### Table of formation energy, density and mean nearest-neighbour distance for crystals of two elements

The following 12 crystals of two elements are shown with formation energy, density and mean nearest-neighbour distance. The calculations used PBEsol and were run in VASP 6.6.1. The mean atomic mass is not a calculated result. It follows from the formula.

| crystal | formation energy (eV/atom) | density (g/cm³) | mean atomic mass (u) | mean nearest-neighbour distance (Å) |
|---|---|---|---|---|
| SnBi5 (P-62m) | 0.0786 | 10.89 | 193.93 | 3.414 |
| Bi3Sb (Pm) | 0.0068 | 9.27 | 187.17 | 3.023 |
| Hf3Ta2 (P3m1) | 0.2050 | 14.95 | 179.47 | 3.023 |
| Pt2Si (P6_3/mmc) | -0.4850 | 15.87 | 139.41 | 2.500 |
| In3Sn2 (Fmmm) | -0.0036 | 7.44 | 116.38 | 3.242 |
| Co7Pt (Fm-3m) | 0.0064 | 11.37 | 75.95 | 2.503 |
| SiSb (WC type) | 0.5480 | 5.85 | 74.92 | 3.078 |
| CoGe (Pnma) | -0.2844 | 8.61 | 65.78 | 2.316 |
| Fe5Co2 (Fmmm) | 0.0103 | 8.61 | 56.73 | 2.414 |
| GaN (R-3m) | -0.0934 | 5.86 | 41.87 | 1.744 |
| TaBe12 (I4/mmm) | -0.1387 | 4.33 | 22.24 | 2.154 |
| SiC (NiAs type) | 0.4354 | 3.98 | 20.05 | 2.029 |

The mean nearest-neighbour distance ranges from 1.744 Å for GaN to 3.414 Å for SnBi5. A higher mean atomic mass goes with a larger mean nearest-neighbour distance in most cases here. Pt2Si and SiSb go against this. The mean atomic mass of Pt2Si is higher, 139.41 u against 74.92 u. Yet its mean nearest-neighbour distance is smaller, 2.500 Å against 3.078 Å. Bi3Sb and In3Sn2 break the tendency too. Bi3Sb has the higher mean atomic mass, 187.17 u against 116.38 u. Yet its mean nearest-neighbour distance is smaller: 3.023 Å against 3.242 Å.